The following table gives calculated shear modulus and density of states near the Fermi level for 19 crystals of two elements. The calculations used WC as implemented in SIESTA.

```
crystal     structure  shear modulus (GPa)  DOS within 0.2 eV of the Fermi level (states/eV per atom)
Ti2Pt    antifluorite                22.30                                                        1.0
CuPd        CsCl type                46.32                                                        0.9
TiAl           P4/mmm                70.20                                                        0.9
TiIn           P4/mmm                59.08                                                        0.8
HfN           WC type               145.04                                                        0.8
TiGa           P4/mmm                72.80                                                        0.7
LaCu2          P6/mmm                26.10                                                        0.6
VH2          fluorite               100.57                                                        0.5
Al2Pt    antifluorite                39.18                                                        0.4
Al3Ga            Cmmm                22.11                                                        0.4
MgAl3            Cmmm                35.05                                                        0.4
Li2Ag          P6/mmm                17.94                                                        0.4
PtSn2        fluorite                23.97                                                        0.3
Ga2Au    antifluorite                15.37                                                        0.3
LiPd          WC type                37.06                                                        0.3
ZrAs         P6_3/mmc                71.72                                                        0.3
SiC         rock salt               211.89                                                        0.2
GeTe        NiAs type                30.96                                                        0.1
ScN         rock salt               167.54                                                        0.0
```

SiC shows the highest shear modulus in the table (211.89 GPa), while Ga2Au shows the lowest shear modulus (15.37 GPa). Knowing the density of states near the Fermi level of one of these crystals gives little indication of its shear modulus. Replacing one element by the heavier members of its group does not change the shear modulus in a single direction: TiAl 70.20 GPa, TiGa 72.80 GPa, TiIn 59.08 GPa.